For this exercise, 10 crystals of four elements were calculated with HSE06 in VASP 6.6.1, and the table gives their maximum atomic spin moments. Before these calculations, the structures were relaxed with a different method, rev-vdW-DF2. Unlike the other columns, the mean atomic mass comes straight from the formula and not from the calculations.

| crystal | structure | mean atomic mass (u) | max. spin moment of an atom (μB) |
|---|---|---|---|
| MnCrP2S6 | C2 | 36 | 4.37 |
| ZrHfVS6 | P3m1 | 57 | 1.18 |
| Mn2CN2O2 | C2/m | 26 | 3.66 |
| ZrNbVS6 | P3m1 | 47 | 1.24 |
| Ti2VSe4S2 | P3m1 | 59 | 1.36 |
| CoIrBi2O6 | P4mm | 77 | 0.48 |
| HfVSnSe6 | P3m1 | 91 | 1.46 |
| VMo3SeS7 | P3m1 | 54 | 1.17 |
| CoIrSb2O6 | P4mm | 59 | 0.54 |
| MnNiI2Cl2 | Cm | 73 | 4.54 |

Of the crystals in the table, MnNiI2Cl2 has the largest maximum atomic spin moment, 4.54 μB, and CoIrBi2O6 the smallest, 0.48 μB. Comparing the maximum atomic spin moment and the mean atomic mass column, we find no clear trend between them.